## Crystals of space group P3m1: Debye temperature, estimated Vickers hardness and mean nearest-neighbour distance

We calculated Debye temperature, estimated Vickers hardness and mean nearest-neighbour distance for 8 crystals of space group P3m1 with MACE-MPA-0. MACE was used for all runs. The results are listed below. The calculations say nothing about whether each crystal can be made. Some of them exist only on paper.

| crystal | elastic Debye temperature (K) | estimated Vickers hardness (GPa) | mean nearest-neighbour distance (Å) |
|---|---|---|---|
| Al2GaN3 | 759.63 | 16.44 | 1.91 |
| GaAlP2 | 448.76 | 6.59 | 2.38 |
| AlGaInP3 | 376.16 | 5.75 | 2.41 |
| Al2Ga4As5N | 292.01 | 4.14 | 2.35 |
| GaIn2As2P | 249.34 | 3.76 | 2.55 |
| SiGe3Sn2 | 237.65 | 3.44 | 2.53 |
| In3SbAs2 | 193.29 | 2.72 | 2.71 |
| AlIn3Sb3N | 109.98 | 0.80 | 2.55 |

Crystals with a higher estimated Vickers hardness mostly have a smaller mean nearest-neighbour distance. An exception: GaAlP2 has a higher estimated Vickers hardness than Al2Ga4As5N (6.59 GPa against 4.14 GPa), yet its mean nearest-neighbour distance of 2.38 Å is larger than the 2.35 Å of Al2Ga4As5N.